Calculations with PBE in VASP give the volume per atom and density of the 13 crystals that contain platinum listed below. Mean atomic masses are given by the formula of each crystal and are not results of the calculations.

```json
[
  {"crystal": "CoPtRu2Si4", "structure": "Pm", "volume per atom (Å³)": 13.53, "mean atomic mass (u)": 71.1, "density (g/cm³)": 8.72},
  {"crystal": "Fe9Pt2Ge", "structure": "Cmmm", "volume per atom (Å³)": 12.66, "mean atomic mass (u)": 80.4, "density (g/cm³)": 10.55},
  {"crystal": "Co2PdPtGe4", "structure": "Pm", "volume per atom (Å³)": 15.03, "mean atomic mass (u)": 88.7, "density (g/cm³)": 9.80},
  {"crystal": "MnCoNiPt", "structure": "Pmmm", "volume per atom (Å³)": 12.68, "mean atomic mass (u)": 91.9, "density (g/cm³)": 12.04},
  {"crystal": "Co2Pt2SiGe3", "structure": "Pm", "volume per atom (Å³)": 14.74, "mean atomic mass (u)": 94.3, "density (g/cm³)": 10.62},
  {"crystal": "Ti2NbPt", "structure": "Heusler", "volume per atom (Å³)": 16.05, "mean atomic mass (u)": 95.9, "density (g/cm³)": 9.92},
  {"crystal": "PdPt2Mo3Si3", "structure": "P3m1", "volume per atom (Å³)": 17.60, "mean atomic mass (u)": 96.5, "density (g/cm³)": 9.11},
  {"crystal": "PdPt3SiGe3", "structure": "I4mm", "volume per atom (Å³)": 15.97, "mean atomic mass (u)": 117.2, "density (g/cm³)": 12.19},
  {"crystal": "La2Pt2SiGe", "structure": "Pmm2", "volume per atom (Å³)": 22.82, "mean atomic mass (u)": 128.1, "density (g/cm³)": 9.32},
  {"crystal": "Pd2Pt", "structure": "Cmcm", "volume per atom (Å³)": 15.35, "mean atomic mass (u)": 136.0, "density (g/cm³)": 14.71},
  {"crystal": "AlPt5P", "structure": "P4/mmm", "volume per atom (Å³)": 15.27, "mean atomic mass (u)": 147.6, "density (g/cm³)": 16.05},
  {"crystal": "Pt5IrSiGe2", "structure": "Pm", "volume per atom (Å³)": 15.58, "mean atomic mass (u)": 149.0, "density (g/cm³)": 15.88},
  {"crystal": "Au3Pt3W2", "structure": "P4mm", "volume per atom (Å³)": 16.56, "mean atomic mass (u)": 193.0, "density (g/cm³)": 19.35}
]
```

The volume per atom and the mean atomic mass tend to rise together: a larger volume per atom usually comes with a higher mean atomic mass. The tendency does not hold for Ti2NbPt and AlPt5P. The volume per atom of Ti2NbPt is larger (16.05 Å³ against 15.27 Å³), but its mean atomic mass is lower (95.9 u against 147.6 u). Co2PdPtGe4 and AlPt5P have nearly the same volume per atom, 15.03 Å³ and 15.27 Å³, but clearly different mean atomic masses: 88.7 u and 147.6 u. The 4 crystals that contain cobalt have a mean volume per atom of 13.99 Å³, the others one of 16.43 Å³.